For 11 crystals of space group P4/mmm that contain hydrogen, elastic constant C44, elastic constant C33 and bulk modulus were calculated with PBEsol, using VASP. The table gives the results. Some of these crystals exist only on paper. Calculations like these cannot tell which of them can be made.

| crystal | C44 (GPa) | C33 (GPa) | bulk modulus (GPa) |
|---|---|---|---|
| MgScHC | 87 | 305.29 | 120.9 |
| ScH2F | 13 | 283.81 | 57.8 |
| MgAlHC | 76 | 273.30 | 125.6 |
| Mg2AsH | 26 | 157.02 | 62.4 |
| SrLi2PbH6 | 45 | 109.74 | 49.0 |
| NaLiH2 | 30 | 61.33 | 29.0 |
| K4HF3 | 13 | 58.50 | 27.6 |
| K4NiPtH4 | 7 | 39.35 | 19.3 |
| KNaH2 | 14 | 38.05 | 18.1 |
| Rb4HCl3 | 5 | 36.32 | 15.7 |
| K4HI3 | 4 | 29.67 | 12.1 |

305.29 GPa for MgScHC is the highest elastic constant C33 listed. The lowest is 29.67 GPa, for K4HI3. The table shows a tendency: a higher bulk modulus goes mostly with a higher elastic constant C33. The tendency does not always hold. For MgAlHC, the bulk modulus is higher than for MgScHC (125.6 GPa against 120.9 GPa), and still its elastic constant C33 is lower (273.30 GPa against 305.29 GPa). Split the table into the 3 crystals that contain magnesium and the rest. The mean elastic constant C33 is 245.20 GPa in the first group and 82.10 GPa in the second.